**Density and band gap for a set of crystals that contain carbon**

Using LDA as implemented in the unnamed code, the density and band gap of 10 crystals that contain carbon were calculated. The results are shown below.

```
crystal  structure  density (g/cm³)  band gap (eV)
CaC2          R-3m              2.2           2.53
CaC2        I4/mmm              2.4           0.87
C3N4           R3m              2.6           1.04
ZnC2        I4/mmm              3.9           3.37
Rb2PdC2      P-3m1              4.1           1.52
Ti2AlC    P6_3/mmc              4.2           0.00
Ti3C2     P6_3/mmc              4.8           0.00
TiC      rock salt              5.1           0.00
YNi2B2C     I4/mmm              6.5           0.00
TaC      rock salt             14.9           0.00
```

Crystals with a larger band gap mostly have a lower density. ZnC2 goes against this trend. Its band gap is larger than that of CaC2 (I4/mmm), 3.37 eV against 0.87 eV. Yet its density is higher, 3.9 g/cm³ against 2.4 g/cm³. At 14.9 g/cm³, the density of TaC is the highest listed here. The lowest value, 2.2 g/cm³, is that of CaC2 (R-3m).

Volumes from LDA tend to be a little smaller than measured, which makes the densities slightly too high.